**Band gap and volume per atom of crystals that contain oxygen**

The values in the table are computed ones: the band gap and volume per atom of 10 crystals that contain oxygen, from PW91 runs in SIESTA. The mean atomic mass is not a calculated property here. It is taken straight from the composition given by the formula.

| crystal | band gap (eV) | volume per atom (Å³) | mean atomic mass (u) |
|---|---|---|---|
| NaNbO2 (P3m1) | 0.0 | 11.72 | 36.97 |
| Ba2TiSiO6 (Fm-3m) | 2.2 | 12.09 | 44.66 |
| LiNbO3 (R3m) | 2.6 | 12.65 | 29.57 |
| LiMnPO4 (I-4) | 2.8 | 12.75 | 22.41 |
| Hf2TiVO8 (Cm) | 0.6 | 13.45 | 48.65 |
| VInAg2O5 (P4mm) | 0.0 | 13.80 | 51.28 |
| SrCaHf2O6 (P4/mmm) | 3.6 | 14.03 | 58.07 |
| ZnCdO2 (Pmc2_1) | 0.2 | 14.22 | 52.45 |
| BaSrZrHfO6 (Pmmm) | 3.3 | 14.65 | 59.07 |
| Ba2HfPbO6 (P4/mmm) | 0.0 | 15.70 | 75.63 |

The largest volume per atom belongs to Ba2HfPbO6 (15.70 Å³), the smallest volume per atom to NaNbO2 (11.72 Å³). Crystals with a larger volume per atom tend to have a higher mean atomic mass as well, though this is not a strict rule. An example that breaks the trend is LiMnPO4, which has a larger volume per atom than NaNbO2 (12.75 Å³ and 11.72 Å³) but a mean atomic mass that is lower (22.41 u and 36.97 u).